The maximum gap near the Fermi level and maximum atomic spin moment reported here for 13 sulfur-doped crystals are calculated values. I obtained them with PBE, as implemented in CP2K, and list them in the table. All calculations start from structures that I relaxed previously with PBEsol.

```
crystal     crystal structure                                                               defect  max. gap near the Fermi level (eV)  max. spin moment of an atom (μB)
LiCl                     Immm   S-doped, +1.5% biaxial strain in the (110) plane, cell of 54 atoms                                4.95                              0.85
CaF2                 fluorite                                            S-doped, cell of 24 atoms                                4.45                              0.82
NaF                 rock salt                                            S-doped, cell of 32 atoms                                4.21                              0.93
Na2HCl                   R-3m  S-doped, −0.8% biaxial strain in the (0001) plane, cell of 28 atoms                                3.82                              0.84
Cs5RbCl6                P-3m1                                            S-doped, cell of 36 atoms                                3.76                              0.97
CsAs4F13                  I-4                                            S-doped, cell of 36 atoms                                2.94                              0.52
LiBrO4                      –                                     S-doped, sheet, cell of 24 atoms                                2.90                              0.27
Si2N2O                 Cmc2_1                                            S-doped, cell of 30 atoms                                2.81                              0.72
BaSrI2F2               P2_1/m                                            S-doped, cell of 24 atoms                                2.51                              0.67
SrCdF4                   R-3m                                            S-doped, cell of 24 atoms                                2.04                              0.92
TiSi5N8                    Pm                                            S-doped, cell of 28 atoms                                2.01                              0.74
CsI3                     Pnma                                            S-doped, cell of 32 atoms                                1.22                              0.33
Rb2AgMoCl6              Fm-3m                                            S-doped, cell of 30 atoms                                0.61                              2.86
```

The calculated maximum atomic spin moment is smallest for S-doped LiBrO4, with 0.27 μB, and largest for S-doped Rb2AgMoCl6, with 2.86 μB. The maximum atomic spin moment and the maximum gap near the Fermi level show no consistent relation across these crystals.